Results for crystals of three elements: densities of states near the Fermi level

Calculations with revPBE in Elk 10.4.9 gave the densities of states near the Fermi level of the 11 crystals of three elements shown below. Prior to the calculations, each structure was relaxed using PBEsol. Mean atomic mass is determined by the formula and was not calculated.

```
crystal                mean atomic mass (u)  DOS within 0.2 eV of the Fermi level (states/eV per atom)
MgCuBi (half-Heusler)                  98.9                                                      0.191
Zr2HfN3 (P-3m1)                        67.2                                                      0.302
Ta2NbC3 (Immm)                         81.8                                                      0.311
ZrGeSb (P4/nmm)                        95.2                                                      0.343
CoMo2S4 (C2/m)                         54.2                                                      0.484
ZrWC (P3m1)                            95.7                                                      0.513
YMn2Sb2 (P-3m1)                        88.5                                                      0.620
ZrWC2 (P-6m2)                          74.8                                                      0.633
ZrNbO4 (P-4m2)                         41.4                                                      0.648
Ru3W3P2 (Pm)                          114.6                                                      0.695
Ru3Mo3P2 (Pm)                          81.6                                                      0.728
```

- At the two ends of the range in density of states near the Fermi level stand Ru3Mo3P2, with 0.728 states/eV per atom, and MgCuBi, with 0.191 states/eV per atom.
- Sorting by density of states near the Fermi level gives no consistent order in mean atomic mass.
- Averaged over the 3 crystals that contain tungsten, the density of states near the Fermi level is 0.614 states/eV per atom. The remaining crystals average 0.453 states/eV per atom.